Computed values of density of states near the Fermi level and Fermi velocity for crystals of space group I-4m2

For 13 crystals of space group I-4m2, the density of states near the Fermi level and Fermi velocity were calculated with PBE, using FLEUR MaX-R8.1, and the results are collected in the following table. The geometries were taken from an earlier relaxation carried out with PBEsol. It should be kept in mind that the mean atomic mass depends only on the formula and is not a computed result.

| crystal | DOS within 0.2 eV of the Fermi level (states/eV per atom) | mean Fermi velocity (×10⁵ m/s) | mean atomic mass (u) |
|---|---|---|---|
| Ni2AuPd | 1.5 | 2.283 | 105.19 |
| Ni2PdPt | 1.5 | 2.557 | 104.72 |
| NbAl2Co | 0.8 | 2.696 | 51.45 |
| TaGe | 0.6 | 5.842 | 126.79 |
| TaSi | 0.5 | 6.453 | 104.52 |
| InGe | 0.5 | 10.537 | 93.72 |
| InSi | 0.5 | 10.336 | 71.45 |
| SiPb | 0.5 | 12.113 | 117.64 |
| GaSi | 0.4 | 11.592 | 48.90 |
| SiSn | 0.4 | 12.537 | 73.40 |
| SiGe | 0.4 | 13.142 | 50.36 |
| CdTe | 0.3 | 10.503 | 120.00 |
| AlCuAg2 | 0.3 | 10.064 | 76.57 |

Of the crystals listed, SiGe has the highest Fermi velocity (13.142 ×10⁵ m/s), while Ni2AuPd has the lowest Fermi velocity (2.283 ×10⁵ m/s). A tendency can be seen in the table: where the Fermi velocity is higher, the density of states near the Fermi level is usually lower. An exception to this is found in SiPb and AlCuAg2. The Fermi velocity of SiPb is higher (12.113 ×10⁵ m/s against 10.064 ×10⁵ m/s), yet its density of states near the Fermi level is higher, at 0.5 states/eV per atom compared with 0.3 states/eV per atom. If the crystals that contain silicon are taken separately, 6 in number, their mean Fermi velocity is found to be 11.029 ×10⁵ m/s, compared with 6.355 ×10⁵ m/s for the remainder.